**Calculated mean nearest-neighbour distance and minimum direct gap across films with (010) faces**

The values of mean nearest-neighbour distance and minimum direct gap in the table come from PBEsol calculations in the unnamed plane-wave code on 16 films with (010) faces.

| crystal | crystal structure | film | mean nearest-neighbour distance (Å) | minimum direct gap (eV) |
|---|---|---|---|---|
| HfSiO4(010) | Cmmm | 9.8 Å | 1.85 | 1.04 |
| ScAlN2(010) | Pna2_1 | 10.3 Å | 1.90 | 2.41 |
| AlGa3PN3(010) | Cm | 6.7 Å | 1.92 | 1.61 |
| AlGa4As4P(010) | Cm | 7.9 Å | 2.40 | 1.20 |
| ZnCd2Hg2S5(010) | Cm | 6.1 Å | 2.40 | 1.42 |
| Ga2InAsP2(010) | Imm2 | 18.0 Å | 2.40 | 0.90 |
| Mg5Se2S3(010) | Cm | 8.2 Å | 2.42 | 2.97 |
| In3BiS6(010) | P2_1/m | 5.8 Å | 2.45 | 0.69 |
| Mg2SnS3(010) | Immm | 8.2 Å | 2.61 | 1.20 |
| Sb4Te3Se3(010) | C2/m | 4.2 Å | 2.64 | 1.39 |
| Ge4Sn2Te3Se3(010) | Cm | 6.3 Å | 2.64 | 0.76 |
| Al2Ga3InSb6(010) | Cm | 19.7 Å | 2.66 | 0.48 |
| Pb3SeS2(010) | Immm | 12.0 Å | 2.78 | 1.01 |
| CaAgSb(010) | Pnma | 6.8 Å | 2.89 | 0.38 |
| NaCdSb(010) | Pnma | 9.4 Å | 2.92 | 0.31 |
| Sr2MgSb2(010) | Cmc2_1 | 8.8 Å | 3.00 | 0.83 |

The minimum direct gap reaches its maximum for Mg5Se2S3(010) (2.97 eV) and its minimum for NaCdSb(010) (0.31 eV). Crystals with a larger minimum direct gap mostly have a smaller mean nearest-neighbour distance. Mg5Se2S3(010) and HfSiO4(010) run against this tendency: Mg5Se2S3(010) has the larger minimum direct gap of the two (2.97 eV against 1.04 eV), yet its mean nearest-neighbour distance, 2.42 Å, is larger than that of HfSiO4(010), 1.85 Å. The mean minimum direct gap reaches 0.68 eV among the 5 crystals that contain antimony and 1.38 eV among the rest.